This table brings together the elastic constant C33, minimum direct gap, Young's modulus and Debye temperature of 8 crystals that contain cadmium. The numbers come from calculations with PBEsol in VASP.

| crystal | structure | C33 (GPa) | minimum direct gap (eV) | Young's modulus (GPa) | elastic Debye temperature (K) |
|---|---|---|---|---|---|
| Li2CdSiS4 | I-42m | 53 | 2.8 | 49 | 309.63 |
| AlCd2AgS4 | I-42m | 79 | 1.3 | 53 | 245.77 |
| Cd4TeS3 | P-4m2 | 65 | 0.5 | 44 | 196.18 |
| K4CdAs2 | R-3m | 38 | 0.7 | 20 | 170.53 |
| CdZnS2 | R3m | 123 | 1.3 | 64 | 272.27 |
| MgCdSnS3 | P3m1 | 115 | 1.1 | 87 | 322.33 |
| Zn2CdTe2Se | I-4m2 | 68 | 0.8 | 54 | 208.63 |
| Mg6CdO7 | I4/mmm | 261 | 2.9 | 246 | 729.85 |

Sorting the table by minimum direct gap shows that the Debye temperature mostly increases along with it, in the sense that a larger minimum direct gap tends to go with a higher Debye temperature. Not every crystal fits, though. AlCd2AgS4 has a minimum direct gap of 1.3 eV against 1.1 eV for MgCdSnS3, but its Debye temperature, at 245.77 K, is lower than the 322.33 K of MgCdSnS3. Among these crystals, Mg6CdO7 has the largest minimum direct gap, at 2.9 eV, while Cd4TeS3 has the smallest minimum direct gap, at 0.5 eV.